Crystals that contain oxygen: minimum direct gap and density

For 14 crystals that contain oxygen I calculated the minimum direct gap and density with PBE+D3(BJ), using VASP 6.6.1, and collected the results in the table below. Keep in mind that the mean atomic mass comes from the formula, not from the calculations.

<table>
<tr><th>crystal</th><th>structure</th><th>mean atomic mass (u)</th><th>minimum direct gap (eV)</th><th>density (g/cm³)</th></tr>
<tr><td>MgSiO3</td><td>R-3</td><td>20</td><td>6.2</td><td>3.77</td></tr>
<tr><td>V2MoSiO10</td><td>P-4</td><td>28</td><td>1.7</td><td>3.65</td></tr>
<tr><td>LiCuO</td><td>I4/mmm</td><td>29</td><td>1.8</td><td>4.30</td></tr>
<tr><td>GeO2</td><td>P3_221</td><td>35</td><td>3.1</td><td>4.17</td></tr>
<tr><td>Li4I2O</td><td>I4/mmm</td><td>43</td><td>4.6</td><td>4.10</td></tr>
<tr><td>In2Ge2O7</td><td>C2/m</td><td>44</td><td>1.8</td><td>5.48</td></tr>
<tr><td>SrO</td><td>P4/nmm</td><td>52</td><td>3.2</td><td>5.13</td></tr>
<tr><td>ZnSnO2</td><td>P4/nmm</td><td>54</td><td>1.5</td><td>6.05</td></tr>
<tr><td>MgCdSn2O4</td><td>Pm</td><td>55</td><td>1.2</td><td>5.50</td></tr>
<tr><td>ZrHfO4</td><td>C2/m</td><td>56</td><td>4.3</td><td>6.59</td></tr>
<tr><td>Ta2O5</td><td>P2_1/m</td><td>63</td><td>3.2</td><td>8.39</td></tr>
<tr><td>SrPbO3</td><td>P6_3mc</td><td>69</td><td>1.3</td><td>6.12</td></tr>
<tr><td>ZrPbBr2O2</td><td>P4mm</td><td>82</td><td>2.2</td><td>6.64</td></tr>
<tr><td>Bi2O3</td><td>Pccn</td><td>93</td><td>2.3</td><td>8.86</td></tr>
</table>

The highest density in the table belongs to Bi2O3 (8.86 g/cm³). The lowest belongs to V2MoSiO10 (3.65 g/cm³). As a rough rule, crystals with a higher mean atomic mass here also tend to have a higher density, though not in every case. Li4I2O and LiCuO go against the trend. The mean atomic mass is higher for Li4I2O (43 u versus 29 u), but the density of Li4I2O (4.10 g/cm³) is lower than that of LiCuO (4.30 g/cm³). The atoms of Li4I2O are heavier than those of LiCuO, yet Li4I2O is the less dense of the two. The reason is that they take up more room: 17.2 Å³ per atom against 11.1 Å³.